## Crystals with the zinc-blende structure: calculated volume per atom and formation energy

Using UPET with PET-MAD-S 1.6, we calculated the volume per atom and formation energy of 14 crystals with the zinc-blende structure, and the results are collected in the table. Values of mean atomic mass follow from the formula alone.

| crystal | volume per atom (Å³) | formation energy (eV/atom) | mean atomic mass (u) |
|---|---|---|---|
| PbTe | 48.115 | -0.26 | 167.40 |
| InSi | 27.552 | 0.49 | 71.45 |
| PtSb | 26.918 | -0.17 | 158.42 |
| LuS | 25.592 | -1.61 | 103.52 |
| TiSi | 23.915 | 0.68 | 37.98 |
| SiGe | 21.412 | 0.01 | 50.36 |
| CuSe | 20.043 | -0.20 | 71.26 |
| InN | 15.594 | -0.11 | 64.41 |
| HfN | 14.664 | -1.66 | 96.25 |
| BAs | 13.691 | -0.10 | 42.87 |
| TcN | 11.898 | -0.03 | 55.50 |
| BP | 11.700 | -0.50 | 20.89 |
| GaN | 11.374 | -0.67 | 41.87 |
| BN | 5.856 | -1.36 | 12.41 |

PbTe has the largest volume per atom in the table, at 48.115 Å³, and BN the smallest, at 5.856 Å³. Mean atomic mass and volume per atom tend to rise together here: where the mean atomic mass is higher, the volume per atom is usually larger too. Consider HfN and TiSi. Although the mean atomic mass of HfN is higher (96.25 u against 37.98 u), its volume per atom is smaller: 14.664 Å³ against 23.915 Å³.